Surface energy, mean nearest-neighbour distance, density of states near the Fermi level and work function across films that contain thorium

We calculated the surface energy, mean nearest-neighbour distance, density of states near the Fermi level and work function for 17 films that contain thorium, using PBEsol in the unnamed plane-wave code, and collected the results in the table that follows.

| crystal | crystal structure | film | surface energy (J/m²) | mean nearest-neighbour distance (Å) | DOS within 0.2 eV of the Fermi level (states/eV per atom) | work function (eV) |
|---|---|---|---|---|---|---|
| ThWB4(010) | Cmmm | 4.8 Å | 2.733 | 2.04 | 0.87 | 3.257 |
| ThGa4Co(110) | Cmcm | 8.0 Å | 1.506 | 2.50 | 0.62 | 3.794 |
| ThNi(100) | Pnma | 20.8 Å | 1.656 | 2.71 | 0.97 | 2.795 |
| ThAl2(11-20) | P6/mmm | 8.8 Å | 1.590 | 2.79 | 0.82 | 4.128 |
| ThSbTe(100) | P4/nmm | 6.6 Å | 0.923 | 3.10 | 0.49 | 3.626 |
| ThPd(001) | Pnma | 11.6 Å | 1.572 | 2.87 | 1.08 | 3.143 |
| ThBi2(100) | P4/nmm | 11.3 Å | 1.007 | 3.18 | 0.57 | 3.983 |
| ThRh2(10-10) | P6_3/mmc | 4.0 Å | 1.687 | 2.60 | 1.00 | 3.391 |
| ThGaRh(10-10) | P-62m | 12.3 Å | 1.639 | 2.71 | 0.68 | 3.027 |
| ThB6(311) | Pm-3m | 4.9 Å | 2.464 | 1.82 | 0.33 | 4.271 |
| ThSb2(100) | P4/nmm | 8.7 Å | 1.120 | 3.07 | 0.68 | 4.837 |
| ThB12(001) | Fm-3m | 11.3 Å | 3.742 | 1.78 | 0.29 | 4.990 |
| ThN(001) | rock salt | 12.8 Å | 1.353 | 2.49 | 0.41 | 1.842 |
| Th2Al(101) | I4/mcm | 13.5 Å | 1.411 | 3.03 | 1.18 | 3.317 |
| ThGaSi(100) | I-4m2 | 8.3 Å | 1.368 | 2.64 | 0.64 | 3.891 |
| ThSb(001) | rock salt | 15.7 Å | 0.717 | 3.10 | 0.67 | 3.529 |
| Th2Cu(101) | I4/mcm | 8.9 Å | 1.437 | 2.87 | 1.36 | 3.280 |

If you run down the column, ThBi2(100) has the largest mean nearest-neighbour distance at 3.18 Å, and ThB12(001) has the smallest at 1.78 Å. Looking across the table, a higher surface energy tends to come with a smaller mean nearest-neighbour distance. Compare ThAl2(11-20) with ThN(001). The surface energy is higher for ThAl2(11-20) (1.590 J/m² against 1.353 J/m²), but the mean nearest-neighbour distance of ThAl2(11-20) is larger (2.79 Å against 2.49 Å).